Ionisation energy, band gap, electron affinity and mean nearest-neighbour distance in a set of films that contain tellurium

Listed below are 16 films that contain tellurium together with their ionisation energy, band gap, electron affinity and mean nearest-neighbour distance, as obtained from calculations with r2SCAN in the unnamed plane-wave code.

| crystal | crystal structure | film | ionisation energy (eV) | band gap (eV) | electron affinity (eV) | mean nearest-neighbour distance (Å) |
|---|---|---|---|---|---|---|
| ZnHg2Te3(010) | Imm2 | 20.0 Å | 5.154 | 0.7 | 4.5 | 2.71 |
| Hg2Pb3Te5(11-20) | – | 11 Å, Hg at the surface | 5.015 | 0.6 | 4.4 | 3.02 |
| TlBiTe2(10-10) | R-3m | 7.9 Å | 4.563 | 0.2 | 4.4 | 3.01 |
| PbTe(11-20) | NiAs type | 11.2 Å | 4.455 | 0.2 | 4.3 | 3.16 |
| Sc2TeS2(010) | Immm | 10.1 Å | 5.745 | 1.6 | 4.2 | 2.57 |
| Ga10Hg5Te4Se6(010) | – | 9 Å, Te at the surface | 4.911 | 0.8 | 4.1 | 2.61 |
| MgHgTe2(110) | I-42d | 13.7 Å | 5.609 | 1.7 | 3.9 | 2.77 |
| CdHgTeS(11-20) | R3m | 4.4 Å | 5.679 | 1.9 | 3.8 | 2.55 |
| Mg2Zn4Te3S3(010) | Cm | 12.4 Å | 5.721 | 2.3 | 3.4 | 2.40 |
| CdTe(10-10) | wurtzite | 4.0 Å | 5.557 | 2.2 | 3.4 | 2.77 |
| MgZnTe2(110) | I-42d | 6.7 Å | 5.730 | 2.3 | 3.4 | 2.63 |
| CdPb4Te5(110) | I4/m | 7.1 Å | 4.516 | 1.2 | 3.3 | 2.94 |
| SnPbTeS(11-20) | R3m | 4.4 Å | 4.820 | 1.5 | 3.3 | 2.72 |
| ZnBeTe2(110) | I-42d | 8.3 Å | 5.540 | 2.4 | 3.1 | 2.46 |
| LaBiTeO2(100) | I4mm | 8.1 Å | 4.030 | 1.8 | 2.2 | 2.38 |
| Sr5TeSe4(001) | I4/m | 12.6 Å | 4.745 | 2.6 | 2.1 | 3.12 |

The largest electron affinity in the table belongs to ZnHg2Te3(010) (4.5 eV), whereas the smallest electron affinity is found for Sr5TeSe4(001) (2.1 eV). The band gap and the electron affinity show a broad tendency to run in opposite directions. Crystals with a larger band gap mostly have a smaller electron affinity. Against this tendency, CdHgTeS(11-20) has a larger band gap than CdPb4Te5(110) (1.9 eV and 1.2 eV) but a larger electron affinity (3.8 eV and 3.3 eV). For the rest of the table the mean electron affinity is 3.4 eV, whereas for the 5 crystals that contain mercury it is 4.1 eV.